Given below: surface energy and mean nearest-neighbour distance of 10 films that contain gallium. All values were calculated with SevenNet-0+D3(BJ), using SevenNet 0.13.0.

| crystal | crystal structure | film | surface energy (J/m²) | mean nearest-neighbour distance (Å) |
|---|---|---|---|---|
| GaCuSe2(110) | I-42d | 4.0 Å | 0.5 | 2.361 |
| AlGa2Sb3(11-20) | P3m1 | 4.3 Å | 0.5 | 2.632 |
| GaIn4Sb3As2(010) | Cm | 6.7 Å | 0.5 | 2.649 |
| GaSb(110) | zinc blende | 10.7 Å | 0.6 | 2.642 |
| Ga2In3Sb5(100) | C2 | 15.1 Å | 0.6 | 2.760 |
| GaIn4P5(11-20) | R3m | 8.3 Å | 0.7 | 2.468 |
| Ga2AsP(11-20) | R3m | 7.8 Å | 0.9 | 2.359 |
| Ga2O3(0001) | R-3c | 9.0 Å | 1.2 | 1.889 |
| Sc2GaN3(010) | Immm | 8.9 Å | 1.5 | 2.156 |
| TaGaO4(010) | P2/c | 16.7 Å | 1.5 | 1.922 |

Mean surface energy: 0.6 J/m² for the 4 crystals that contain antimony, 1.1 J/m² for the rest. In most cases, the crystal with the larger mean nearest-neighbour distance has the lower surface energy. GaSb(110) and GaCuSe2(110) go against this. GaSb(110) has the larger mean nearest-neighbour distance (2.642 Å against 2.361 Å), yet its surface energy is higher: 0.6 J/m² against 0.5 J/m².